**Molybdenum vacancies: calculated defect formation energy, outward shift of the neighbours and maximum shift of a host atom**

The following table gathers calculated values of the defect formation energy, outward shift of the neighbours and maximum shift of a host atom for 8 molybdenum vacancies. All of them come from SevenNet-0+D3(BJ) calculations carried out in SevenNet.

```
crystal    crystal structure                                               defect  defect formation energy (eV)  mean outward shift of neighbours (Å)  max. shift of a host atom (Å)
MoS2                P6_3/mmc                         Mo vacancy, cell of 23 atoms                         2.804                                -0.045                           0.06
WMoSeS3                 P3m1                         Mo vacancy, cell of 23 atoms                         5.722                                -0.032                           0.08
MoSe2               P6_3/mmc                         Mo vacancy, cell of 23 atoms                         3.707                                -0.112                           0.12
WMoSe2S2                P3m1                         Mo vacancy, cell of 23 atoms                         4.505                                -0.101                           0.14
WMoS4                  P-6m2                         Mo vacancy, cell of 23 atoms                         5.881                                -0.057                           0.06
WMo2Se3S3                 Cm  Mo vacancy (next to 2 S and 4 Se), cell of 26 atoms                         3.870                                -0.096                           0.21
WMoSe4                 P-6m2                         Mo vacancy, cell of 23 atoms                         3.703                                -0.117                           0.12
WMoTe2S2                P3m1                         Mo vacancy, cell of 23 atoms                         2.933                                -0.077                           0.09
```

Crystals with a larger outward shift of the neighbours mostly show a smaller maximum shift of a host atom, even if a few do not follow this pattern. The tendency breaks down for the Mo vacancy in WMo2Se3S3 and the Mo vacancy in WMoSe4: the Mo vacancy in WMo2Se3S3 has the larger outward shift of the neighbours of the two (-0.096 Å against -0.117 Å), yet its maximum shift of a host atom (0.21 Å) is larger than that of the Mo vacancy in WMoSe4 (0.12 Å). Averaged over the 5 crystals that contain selenium, the maximum shift of a host atom is 0.13 Å, compared with 0.07 Å for the remaining ones.

Here the defects carry no charge, and their energies assume that atoms are exchanged with the pure elements.